These are my SevenNet-l3i5 results from SevenNet for 10 crystals of three elements, listing the minimum optical phonon frequency, transverse speed of sound and shear modulus of each.

```
crystal,min. optical phonon at Γ (cm⁻¹),transverse speed of sound (km/s),shear modulus (GPa)
TiSiO4 (Pmn2_1),129.2,5.6,130
Nb5C2N3 (R-3m),78.9,3.7,109
ZrMoN2 (P-6m2),152.4,3.5,96
Mn2FeSn (Ama2),79.9,2.6,58
HfMnO3 (R-3),105.0,2.6,51
BaSr2O3 (P-3m1),65.2,3.0,46
Ni2SiGe (P2_1/m),112.0,2.5,46
BaCaH4 (Pmn2_1),49.1,2.0,14
Si4Se7S (C2),40.1,1.9,13
InAg3Au (R3m),23.0,0.8,8
```

I get the highest minimum optical phonon frequency for ZrMoN2, 152.4 cm⁻¹, and the lowest minimum optical phonon frequency for InAg3Au, 23.0 cm⁻¹. The minimum optical phonon frequency and the shear modulus follow each other fairly well: a higher minimum optical phonon frequency mostly means a higher shear modulus, with some exceptions. One case that doesn't fit is Ni2SiGe compared with Nb5C2N3. The minimum optical phonon frequency of Ni2SiGe is 112.0 cm⁻¹ and that of Nb5C2N3 is 78.9 cm⁻¹, but the shear modulus of Ni2SiGe (46 GPa) is lower than the 109 GPa of Nb5C2N3. I find almost equal minimum optical phonon frequency values for Nb5C2N3 and Mn2FeSn, 78.9 cm⁻¹ and 79.9 cm⁻¹, but a clear gap in the shear modulus, 109 GPa against 58 GPa.